# Table of crystals of the CdI2 type with computed Debye temperature, lattice parameter c and elastic constant C33

For 6 crystals of the CdI2 type, we calculated Debye temperature, lattice parameter c and elastic constant C33 with PET-OMat-S as implemented in UPET, and the results are collected below.

| crystal | elastic Debye temperature (K) | c (Å) | C33 (GPa) |
|---|---|---|---|
| Ta2Ag | 207 | 2.6589 | 371 |
| LiAu2 | 150 | 6.8812 | 117 |
| LiCu2 | 313 | 6.3679 | 152 |
| Ag2O | 241 | 4.9983 | 168 |
| LiAg2 | 209 | 6.8569 | 90 |
| Al2Co | 466 | 6.0931 | 272 |

- For most of these crystals, a higher elastic constant C33 goes along with a smaller lattice parameter c.
- Look at LiAu2 and LiAg2 to see that the rule is not strict: LiAu2 has a higher elastic constant C33 (117 GPa against 90 GPa), but a larger lattice parameter c (6.8812 Å against 6.8569 Å).
- Looking at the elastic constant C33, Ta2Ag sits at the top with 371 GPa, while LiAg2 is at the bottom with 90 GPa.
- Look at LiCu2 152 GPa, LiAg2 90 GPa, LiAu2 117 GPa: a single element moves down its group, yet the elastic constant C33 follows no steady trend.